Table of maximum atomic spin moment, maximum gap near the Fermi level and outward shift of the neighbours for beryllium vacancies

I ran PBE calculations in VASP 6.6.1 for 9 beryllium vacancies and collected their maximum atomic spin moment, maximum gap near the Fermi level and outward shift of the neighbours in the table below.

```
crystal	crystal structure	defect	max. spin moment of an atom (μB)	max. gap near the Fermi level (eV)	mean outward shift of neighbours (Å)
BeO	wurtzite	Be vacancy, +2.4% biaxial strain in the (0001) plane, cell of 35 atoms	0.333	6.6	0.203
BeSO4	I-4	Be vacancy, cell of 29 atoms	0.280	6.2	0.053
KBe2BO3F2	R32	Be vacancy, cell of 35 atoms	0.310	5.6	0.162
CsBe2BO3F2	R32	Be vacancy, cell of 35 atoms	0.322	5.5	0.197
RbBe2BO3F2	R32	Be vacancy, cell of 35 atoms	0.316	5.5	0.171
MgBe3O4	Cm	Be vacancy (site 1 of 3), cell of 31 atoms	0.431	4.6	0.278
ZnBe3O4	Amm2	Be vacancy (site 2 of 2), cell of 31 atoms	0.284	3.8	0.307
Be4TeO7	F-43m	Be vacancy, cell of 47 atoms	0.238	1.2	0.095
BeCo2O3	Imm2	Be vacancy, cell of 29 atoms	2.266	0.3	0.325
```

Outward shift of the neighbours and maximum atomic spin moment broadly move together. Most crystals with a larger outward shift of the neighbours also have a larger maximum atomic spin moment. One exception is the Be vacancy in ZnBe3O4: its outward shift of the neighbours is larger than that of the Be vacancy in CsBe2BO3F2 (0.307 Å against 0.197 Å), yet its maximum atomic spin moment is smaller (0.284 μB against 0.322 μB). The outward shift of the neighbours ranges from 0.053 Å for the Be vacancy in BeSO4 to 0.325 Å for the Be vacancy in BeCo2O3.